## Calculated c-axis product of resistivity and mean free path and density of crystals of space group P4/mmm that contain silicon

For 14 crystals of space group P4/mmm that contain silicon, the c-axis product of resistivity and mean free path and density were calculated with PBEsol in the unnamed code. The results follow.

\begin{tabular}{lrr}
\hline
crystal & c-axis product of resistivity and mean free path (×10⁻¹⁶ Ω m²) & density (g/cm³) \\
\hline
NbMoSi4 & 51.64 & 6.0 \\
WMoSi4 & 41.76 & 8.2 \\
TaRu3Si2 & 34.91 & 11.2 \\
HfMoSi4 & 29.82 & 7.4 \\
Ru3MoSi2 & 29.54 & 9.7 \\
CoRuSi2 & 23.26 & 7.9 \\
CoNiSi4 & 16.30 & 5.0 \\
ZrTaSi2 & 13.75 & 7.7 \\
ZrVSi2 & 12.41 & 4.9 \\
TiVSi2 & 11.08 & 4.3 \\
NiPdSi4 & 10.84 & 5.3 \\
Pd2SiGe & 6.80 & 9.0 \\
Ru4SiGe & 5.53 & 9.4 \\
PtIrSi2 & 5.13 & 13.5 \\
\hline
\end{tabular}

At the two ends of the range in density stand PtIrSi2, with 13.5 g/cm³, and TiVSi2, with 4.3 g/cm³. The density and the c-axis product of resistivity and mean free path show no evident connection here. For the 4 entries that contain ruthenium, the mean density comes to 9.6 g/cm³. For the rest it is 7.1 g/cm³.